What follows is a table of 6 crystals of space group Pnna with their lattice parameter a and lattice parameter b, each value calculated with PBE in the unnamed plane-wave code.

| crystal | a (Å) | b (Å) |
|---|---|---|
| SbAsO4 | 5.4676 | 11.8297 |
| TaAsO4 | 5.5173 | 11.8454 |
| NbAsO4 | 5.5327 | 11.8661 |
| TaSbO4 | 5.6317 | 11.9895 |
| NbSbO4 | 5.6680 | 11.9745 |
| NbBiO4 | 5.8056 | 11.8094 |

The lattice parameter a and the lattice parameter b do not seem to be connected in any obvious way here. Take NbAsO4 5.5327 Å, NbSbO4 5.6680 Å, NbBiO4 5.8056 Å, where one element moves down its group and the rest stay the same. The lattice parameter a goes up at every step. NbBiO4 comes out with the largest lattice parameter a in the table (5.8056 Å), and SbAsO4 with the smallest lattice parameter a (5.4676 Å).